**Crystals that contain sulfur: calculated degree of spin polarisation near the Fermi level, net spin moment per atom and density of states near the Fermi level**

This table summarises the degree of spin polarisation near the Fermi level, net spin moment per atom and density of states near the Fermi level of 11 crystals that contain sulfur. Each value comes from an r2SCAN calculation run in the unnamed plane-wave code.

| crystal | degree of spin polarisation (%) | net moment per atom (μB) | DOS within 0.2 eV of the Fermi level (states/eV per atom) |
|---|---|---|---|
| CrS (NiAs type) | 75.8 | 1.99 | 0.42 |
| NdS (rock salt) | 73.6 | 1.79 | 1.15 |
| LiVS2 (P-3m1) | 100.0 | 0.50 | 0.33 |
| VCuS2 (P-3m1) | 99.3 | 0.50 | 0.66 |
| La2TiMnS6 (Fm-3m) | 1.4 | 0.47 | 0.20 |
| Ba2SrRuS6 (R-3) | 87.5 | 0.40 | 0.59 |
| FeCu3Se2S2 (Cmm2) | 86.9 | 0.38 | 0.39 |
| NiCu2SnS4 (I-4) | 68.3 | 0.24 | 0.45 |
| CoNiS2 (R-3m) | 63.6 | 0.20 | 0.62 |
| BaVS3 (P6_3/mmc) | 92.2 | 0.20 | 0.42 |
| Li3CrS4 (P-43m) | 100.0 | 0.12 | 0.45 |

In terms of density of states near the Fermi level, the extremes are NdS (1.15 states/eV per atom) and La2TiMnS6 (0.20 states/eV per atom). In this table, the density of states near the Fermi level and the net spin moment per atom show no clear relationship.